Tabulated density of states near the Fermi level and net spin moment per atom for crystals that contain aluminium

Here we turn to 11 crystals that contain aluminium. Their density of states near the Fermi level and net spin moment per atom, as listed in the table, come from calculations with PBEsol performed in Quantum ESPRESSO. Relaxation of the crystal structures had been carried out with PBE before the present calculations.

| crystal | DOS within 0.2 eV of the Fermi level (states/eV per atom) | net moment per atom (μB) |
|---|---|---|
| Ti3Al3Ru2 (Pmm2) | 0.84 | 0.003 |
| TiAl2Ni (I4/mmm) | 1.04 | 0.006 |
| Al2CoRh (P4/mmm) | 0.39 | 0.034 |
| Al4Co (R-3m) | 0.49 | 0.116 |
| La2AlCo2As (P4mm) | 0.67 | 0.147 |
| Al5Co3Ru2 (P-6m2) | 0.91 | 0.165 |
| AlCo (P2/m) | 0.69 | 0.171 |
| Al5Co3Ir2 (P-6m2) | 1.11 | 0.224 |
| AlCo (NiAs type) | 0.84 | 0.343 |
| MnAl2Ni (P4/mmm) | 0.48 | 0.543 |
| Mn3Zn2Al (P4/mmm) | 0.73 | 1.401 |

The density of states near the Fermi level ranges from 0.39 states/eV per atom for Al2CoRh to 1.11 states/eV per atom for Al5Co3Ir2. The net spin moment per atom gives little indication of the density of states near the Fermi level here.